## Point defects in crystals that contain arsenic: change in volume per atom and distance to the site's neighbours

We ran MACE-MPA-0 calculations in MACE 0.3.16 for 8 point defects in crystals that contain arsenic. The table shows the resulting change in volume per atom and distance to the site's neighbours.

| crystal | crystal structure | defect | change in volume (%) | mean distance to neighbours (Å) |
|---|---|---|---|---|
| K5Sr2As3 | I4/mmm | Sn-doped, cell of 30 atoms | 3.374 | 3.794 |
| GaInAs2 | R3m | Pb-doped, cell of 28 atoms | 1.111 | 2.749 |
| Al2SbAs | P-4m2 | Cd-doped, cell of 32 atoms | 1.496 | 2.738 |
| NaMnAs | P4/nmm | Mg-doped, cell of 24 atoms | 5.903 | 2.627 |
| Ga3Sb2As | Cmc2_1 | 8.33% Si | -0.524 | 2.583 |
| Al2AsP | Cm | Sn-doped, cell of 36 atoms | 0.773 | 2.579 |
| Li4Zn4As3P | P-43m | 25% Ga | 0.839 | 2.577 |
| GaInAsP | Cm | 11.1% Si | 0.244 | 2.508 |

Compare the change in volume per atom and distance to the site's neighbours columns. Mostly, where the change in volume per atom is larger, the distance to the site's neighbours is larger too. Take Mg-doped NaMnAs and Pb-doped GaInAs2. The change in volume per atom of Mg-doped NaMnAs is larger (5.903 % vs. 1.111 %), but its distance to the site's neighbours is smaller (2.627 Å vs. 2.749 Å). This goes against the trend.